Table of energy above the bulk and mean nearest-neighbour distance for sheets that contain tellurium

Each row gives one of 8 sheets that contain tellurium, with the energy above the bulk and mean nearest-neighbour distance calculated with PET-OMat-S+D3(BJ) in UPET.

| crystal | form | energy above the bulk (J/m²) | mean nearest-neighbour distance (Å) |
|---|---|---|---|
| Bi2Te3 | single layer | 0.404 | 3.0913 |
| Bi4TeSe5 | single layer | 0.348 | 2.9157 |
| Bi2TeSe2 | 2 layers | 0.349 | 2.9444 |
| HgPbTe2 | 3 layers | 0.358 | 2.8936 |
| Bi5SbTe9 | single layer | 0.395 | 3.0674 |
| GaTeCl | 2 layers | 0.260 | 2.3510 |
| Sb6Te7Se2 | single layer | 0.387 | 2.9182 |
| ZnPbTe2 | 2 layers | 0.336 | 2.7585 |

The energy above the bulk and the mean nearest-neighbour distance mostly rise together across the table. HgPbTe2 runs against this: its energy above the bulk is higher than that of Bi4TeSe5 (0.358 J/m² against 0.348 J/m²), yet its mean nearest-neighbour distance is smaller (2.8936 Å against 2.9157 Å).